Sheets that contain manganese, band gap and maximum atomic spin moment

The table below holds the band gap and maximum atomic spin moment for 10 sheets that contain manganese. All values are computed with PBEsol in GPAW. All structures come from an earlier relaxation with PBE, and I used them as they were.

| crystal | band gap (eV) | max. spin moment of an atom (μB) |
|---|---|---|
| MnAlGaTe4 | 0.000 | 3.9 |
| MnPSe3 | 0.000 | 4.2 |
| MnAlGaS4 | 0.000 | 3.8 |
| MnPTe3 | 0.000 | 3.9 |
| MnAlGaSe4 | 0.000 | 3.9 |
| MnBiSbSe4 | 0.279 | 4.1 |
| MnFeP2Se6 | 0.410 | 4.0 |
| MnBiSbTe4 | 0.485 | 4.1 |
| MnBiSbS4 | 0.512 | 4.2 |
| MnPO3 | 1.276 | 4.4 |

The maximum atomic spin moment ranges from 3.8 μB for MnAlGaS4 up to 4.4 μB for MnPO3. Crystals with a larger maximum atomic spin moment mostly have a larger band gap as well. This does not hold for MnPSe3 and MnFeP2Se6: MnPSe3 has the larger maximum atomic spin moment of the two, 4.2 μB against 4.0 μB, and still the smaller band gap, 0.000 eV against 0.410 eV. Of the crystals in the table, 3 contain gallium. Their mean maximum atomic spin moment is 3.9 μB, while the others average 4.1 μB.